This table gives calculated values of the minimum optical phonon frequency and elastic constant C44 for 9 crystals of space group R-3m, obtained with PET-OMAD-S in UPET.

```
crystal	min. optical phonon at Γ (cm⁻¹)	C44 (GPa)
Zn4C3	51.60	10.83
Ru3W	-227.82	16.19
Ga6As	51.35	20.88
In2TeC	55.39	24.44
Nb2WMo2	166.04	87.87
Sc6AlN7	95.69	147.53
Si3Ge3N8	220.66	187.65
Hf5C2N3	78.12	192.87
Al3P3N8	270.42	212.33
```

Of the crystals listed, Al3P3N8 has the highest minimum optical phonon frequency, 270.42 cm⁻¹, and Ru3W has the lowest, -227.82 cm⁻¹. With some exceptions, the crystals with higher elastic constants C44 are also those with higher minimum optical phonon frequencies. Hf5C2N3 and Nb2WMo2 run against this tendency. Although the elastic constant C44 of Hf5C2N3 is higher, 192.87 GPa as against 87.87 GPa, its minimum optical phonon frequency (78.12 cm⁻¹) is lower than that of Nb2WMo2 (166.04 cm⁻¹). Among the 4 crystals that contain nitrogen, the minimum optical phonon frequency averages 166.22 cm⁻¹, and among the others it averages 19.31 cm⁻¹. Frequencies listed as negative are imaginary. Their presence means that the structure, as given, is not stable.